# Band gaps of crystals of space group P-3m1

Calculated with HSE06 in VASP 6.6.1, the band gaps of 11 crystals of space group P-3m1 are listed here. Before these calculations, all structures had been relaxed with rev-vdW-DF2. Mean atomic masses come from the formulas, not from the calculations.

| crystal | band gap (eV) | mean atomic mass (u) |
|---|---|---|
| Au2Ge2Te5 | 0.0 | 131 |
| ZnCdTe2 | 1.1 | 108 |
| HfMo2Se6 | 0.0 | 94 |
| ZrW2S6 | 0.0 | 72 |
| Sc2Ge2Se5 | 1.2 | 70 |
| ZrSn2S6 | 1.8 | 58 |
| Sc2Ge2S5 | 1.4 | 44 |
| ZrTi2S6 | 0.8 | 42 |
| Ga2Ge2O5 | 1.4 | 41 |
| Sc2Ge2O5 | 1.7 | 35 |
| MnH2O2 | 2.8 | 18 |

Broadly, band gap falls as mean atomic mass rises. The tendency fails for ZrSn2S6 and Ga2Ge2O5: mean atomic mass 58 u against 41 u, band gap 1.8 eV against 1.4 eV. The crystal with the higher mean atomic mass, ZrSn2S6, has the larger band gap. The band gap averages 2.0 eV among the 3 crystals that contain oxygen and 0.8 eV among the rest.